This table brings together the Debye temperature, bulk modulus and density of 10 crystals that contain gallium. The numbers come from calculations with MACE-MPA-0+D3(BJ) in MACE 0.3.16.

| crystal | structure | elastic Debye temperature (K) | bulk modulus (GPa) | density (g/cm³) |
|---|---|---|---|---|
| GaAlN2 | P3m1 | 707.5 | 178.5 | 4.7 |
| AlGa3In2As6 | C222 | 260.3 | 65.2 | 5.1 |
| AlGa5Sb2As4 | P1 | 276.8 | 64.0 | 5.2 |
| Al2GaInN4 | P-4m2 | 610.5 | 178.8 | 5.2 |
| Ga2In4Sb3P3 | Cm | 231.8 | 57.2 | 5.3 |
| Mg2Zn4GaIn3O12 | Pm | 371.4 | 125.7 | 5.5 |
| GaInSb2 | P-4m2 | 202.0 | 49.3 | 5.6 |
| GaInAsN | Cm | 225.7 | 61.2 | 5.7 |
| AlGa4InN6 | Cm | 583.9 | 165.0 | 5.9 |
| LuGaO3 | R32 | 436.8 | 185.4 | 8.4 |

At the top of the range, the density of LuGaO3 is highest, at 8.4 g/cm³. At the bottom sits GaAlN2, with 4.7 g/cm³. We see no clear connection between the density and the Debye temperature across these crystals.